## Formation energy, density and mean nearest-neighbour distance for crystals that contain tantalum

Listed: 12 crystals that contain tantalum, with their formation energy, density and mean nearest-neighbour distance from SevenNet-0 calculations in SevenNet. Unlike the other columns, the mean atomic mass is not a result of the calculations but of the formula.

| crystal | structure | mean atomic mass (u) | formation energy (eV/atom) | density (g/cm³) | mean nearest-neighbour distance (Å) |
|---|---|---|---|---|---|
| TaAlO4 | C2/c | 45.32 | -2.8781 | 7.808 | 1.890 |
| TaAlO4 | Cmmm | 45.32 | -2.9120 | 7.108 | 1.956 |
| Mg2TaAlO6 | Fm-3m | 35.25 | -2.4908 | 5.268 | 2.037 |
| KLiTa2O6 | Pmm2 | 50.39 | -2.6917 | 6.468 | 2.038 |
| Zr2HfTaO8 | P-4m2 | 55.82 | -3.1555 | 8.166 | 2.072 |
| ScTaSn2O6 | P4/mmm | 55.93 | -2.2627 | 6.815 | 2.151 |
| TaBe12 | I4/mmm | 22.24 | -0.1547 | 4.264 | 2.157 |
| BaNaTa2O6 | P4/mmm | 61.82 | -2.8009 | 7.648 | 2.199 |
| TaN | WC type | 97.48 | -1.0268 | 14.786 | 2.238 |
| Hf6TaC7 | R-3m | 95.43 | -0.9637 | 12.824 | 2.303 |
| Ta2AsP | Cm | 116.95 | -0.6895 | 11.521 | 2.541 |
| Ta2NbGe6 | C222 | 98.95 | -0.2934 | 9.977 | 2.684 |

In most cases, the crystal with the higher mean atomic mass also has the larger mean nearest-neighbour distance. An exception: the mean atomic mass of KLiTa2O6 is higher than that of TaBe12 (50.39 u against 22.24 u), but its mean nearest-neighbour distance is smaller (2.038 Å against 2.157 Å). Ta2NbGe6 has the largest mean nearest-neighbour distance in the table, 2.684 Å, and TaAlO4 (C2/c) the smallest, 1.890 Å.